This table covers 11 films that contain chromium. Their density of states near the Fermi level and mean nearest-neighbour distance were calculated with PBEsol using VASP 6.6.1.

| crystal | crystal structure | film | DOS within 0.2 eV of the Fermi level (states/eV per atom) | mean nearest-neighbour distance (Å) |
|---|---|---|---|---|
| CrCo(110) | – | 9 Å, Cr at the surface | 1.31 | 2.38 |
| Cr3Co5W2(110) | – | 9 Å, W at the surface | 1.17 | 2.44 |
| CrMoCN(11-20) | P3m1 | 5.6 Å | 0.65 | 1.93 |
| CrCuSe2(11-20) | R3m | 7.4 Å | 0.24 | 2.37 |
| MgCr4Al(110) | – | 8 Å, Mg at the surface | 1.15 | 2.31 |
| V2Cr3B10(11-20) | – | 7 Å, V at the surface | 0.67 | 1.87 |
| CrMoSi2(001) | P2_1 | 9.4 Å | 0.78 | 2.39 |
| Cr2In(110) | I4/mmm | 8.5 Å | 0.75 | 2.35 |
| Nb2Cr3Co5(110) | – | 9 Å, Nb at the surface | 1.31 | 2.44 |
| CrFeAs(100) | P4/nmm | 3.6 Å | 0.73 | 2.34 |
| TaCrO4(010) | Cmmm | 9.8 Å | 0.17 | 1.94 |

A higher density of states near the Fermi level goes, on the whole, with a larger mean nearest-neighbour distance. MgCr4Al(110) runs against this tendency: its density of states near the Fermi level of 1.15 states/eV per atom is higher than that of CrCuSe2(11-20) (0.24 states/eV per atom), yet its mean nearest-neighbour distance, 2.31 Å, is smaller than the 2.37 Å of CrCuSe2(11-20).